# The density and minimum optical phonon frequency of crystals that contain rhodium

Calculations with r2SCAN, run in GPAW, supply the density and minimum optical phonon frequency of the 10 crystals that contain rhodium in the table.

| crystal | structure | density (g/cm³) | min. optical phonon at Γ (cm⁻¹) |
|---|---|---|---|
| Al2Rh | antifluorite | 5.2 | 247 |
| Al2CoRh | Heusler | 7.2 | 228 |
| Li2AlRh | F-43m | 4.5 | 227 |
| LiAl2Rh | Heusler | 5.0 | 212 |
| Al2Rh | P4/mmm | 5.2 | 181 |
| Li2GaRh | F-43m | 5.9 | 175 |
| NbRh3 | Cu3Au type | 11.4 | 152 |
| YRh2Si2 | I4/mmm | 7.1 | 135 |
| Al2RhIr | P4/mmm | 10.8 | 125 |
| RhPb | P6/mmm | 12.2 | -87 |

The minimum optical phonon frequency ranges from -87 cm⁻¹ for RhPb to 247 cm⁻¹ for Al2Rh (antifluorite). A higher minimum optical phonon frequency usually goes with a lower density, although the trend is not strict. Al2CoRh and Al2Rh (P4/mmm) run against this trend: Al2CoRh has the higher minimum optical phonon frequency (228 cm⁻¹ against 181 cm⁻¹), yet its density is higher, 7.2 g/cm³ against 5.2 g/cm³. A mean minimum optical phonon frequency of 203 cm⁻¹ characterizes the 6 crystals that contain aluminium, while the remaining crystals average 94 cm⁻¹.

We report imaginary phonon frequencies with a minus sign. A negative entry thus signals that the structure, as given, is not stable.